Crystals of space group Pmc2_1: volume per atom, effective electron mass, density and band gap

For 10 crystals of space group Pmc2_1, the volume per atom, effective electron mass, density and band gap given here were calculated with PBEsol, using the unnamed code.

| crystal | volume per atom (Å³) | electron mass (mₑ) | density (g/cm³) | band gap (eV) |
|---|---|---|---|---|
| SrLi2CdSb2 | 25.3 | 0.110 | 5.010 | 0.4 |
| Ca2ZrHfS6 | 20.8 | 0.485 | 4.319 | 0.4 |
| HfMoO5 | 17.4 | 2.191 | 4.828 | 0.6 |
| CdPbTe2 | 38.3 | 0.427 | 6.230 | 0.6 |
| HfWO5 | 17.1 | 1.745 | 6.137 | 0.8 |
| ZnCdSnO4 | 11.9 | 0.159 | 7.203 | 0.8 |
| TiWO5 | 16.0 | 0.997 | 4.631 | 1.0 |
| CaAlNO | 13.2 | 0.352 | 3.045 | 1.8 |
| HfTiPb2N4 | 16.7 | 0.486 | 8.682 | 1.9 |
| LaNbO4 | 13.6 | 1.973 | 6.036 | 2.8 |

For the 3 crystals in the table that contain cadmium, the mean band gap comes to 0.6 eV. The remaining crystals have a mean of 1.3 eV. As a rule, though with some exceptions, the crystals with the larger volumes per atom have the smaller band gaps. For HfTiPb2N4 (volume per atom 16.7 Å³, band gap 1.9 eV) and ZnCdSnO4 (volume per atom 11.9 Å³, band gap 0.8 eV), the tendency fails: the larger volume per atom belongs to HfTiPb2N4, yet its band gap is larger.

Calculations of this kind do not show whether all of these crystals can be made, and some of them exist only on paper.